### Calculated minimum direct gaps for crystals of space group Amm2

For 16 crystals of space group Amm2, minimum direct gaps were calculated with PBE in CP2K 2026.2 and are given in the table. These calculations used structures relaxed previously with PBEsol. Unlike the other columns, the mean atomic mass followed directly from the formula.

```
crystal    minimum direct gap (eV)  mean atomic mass (u)
SrCaZr2O6                    3.939                    41
BaSrZr2O6                    3.594                    50
ZrHf2SiO8                    3.546                    50
MgHfTiO5                     3.267                    41
Hf3SnO8                      3.121                    65
Sr2HfTiO6                    3.098                    50
Zr2HfSnO8                    3.014                    51
Sr2ZrSnO6                    2.933                    48
Li4CrMoO8                    2.785                    22
Mg2CrSeO8                    2.634                    26
SrCaTi2O6                    2.453                    32
Sr2YTaO6                     2.438                    54
SrTiO3                       2.306                    37
HfTiPb2O6                    2.291                    74
Ti2TlSbO6                    1.932                    52
SnPN3                        1.541                    38
```

The largest minimum direct gap was found for SrCaZr2O6, at 3.939 eV. The smallest minimum direct gap was that of SnPN3, at 1.541 eV. The data gave no sign of a clear link between minimum direct gap and mean atomic mass. A mean minimum direct gap of 3.405 eV was found for the 5 crystals that contain zirconium, and of 2.533 eV for the others.